## Comparing single layers by band gap and mean nearest-neighbour distance

What follows is a set of 19 single layers, with the band gap and mean nearest-neighbour distance of each worked out by calculation with rev-vdW-DF2 in Quantum ESPRESSO 7.5.

| crystal | band gap (eV) | mean nearest-neighbour distance (Å) |
|---|---|---|
| WSeS | 1.7 | 2.46 |
| B2TeC | 0.0 | 1.80 |
| TiS2 | 0.7 | 2.44 |
| SiC | 2.5 | 1.79 |
| C | 0.0 | 1.42 |
| HfSeS | 0.8 | 2.59 |
| CdBr2 | 3.2 | 2.80 |
| HfS2 | 1.1 | 2.57 |
| BP | 0.9 | 1.85 |
| InSe | 1.6 | 2.67 |
| TaS2 | 0.0 | 2.47 |
| GeBi2Se4 | 0.0 | 2.83 |
| WO2F2 | 2.5 | 1.82 |
| HgGeSe2 | 0.2 | 2.62 |
| HfTe2 | 0.0 | 2.88 |
| GeBiSbSe4 | 0.0 | 2.80 |
| ZrS2 | 1.1 | 2.57 |
| GaIn5Se4S2 | 1.4 | 2.57 |
| TiPbS3 | 0.0 | 2.53 |

HfTe2 has the largest mean nearest-neighbour distance in the table, 2.88 Å, and C the smallest mean nearest-neighbour distance, 1.42 Å. Plotting the mean nearest-neighbour distance against the band gap for these crystals would give a scatter with no clear trend.